# Table of effective electron mass and density for crystals of space group P-6m2

For 6 crystals of space group P-6m2, the effective electron mass and density were calculated with PBE using GPAW 26.7.0, and the results are given below.

<table>
<tr><th>crystal</th><th>electron mass (mₑ)</th><th>density (g/cm³)</th></tr>
<tr><td>NaLiS2</td><td>0.497</td><td>1.974</td></tr>
<tr><td>NaCa4AsO3</td><td>0.331</td><td>2.378</td></tr>
<tr><td>Cs3Br2Cl</td><td>0.406</td><td>3.409</td></tr>
<tr><td>YBe2N2Cl</td><td>1.061</td><td>3.964</td></tr>
<tr><td>BaCaO2</td><td>0.657</td><td>4.940</td></tr>
<tr><td>CaPbO2</td><td>1.004</td><td>7.197</td></tr>
</table>

The density is highest for CaPbO2 (7.197 g/cm³) and lowest for NaLiS2 (1.974 g/cm³). Where the density is higher, the effective electron mass is mostly larger too. NaCa4AsO3 departs from this pattern relative to NaLiS2. Its density is higher, 2.378 g/cm³ against 1.974 g/cm³, while its effective electron mass is smaller, 0.331 mₑ against 0.497 mₑ. Of the crystals, 3 contain calcium. Their mean density is 4.838 g/cm³, compared with 3.116 g/cm³ for the remainder.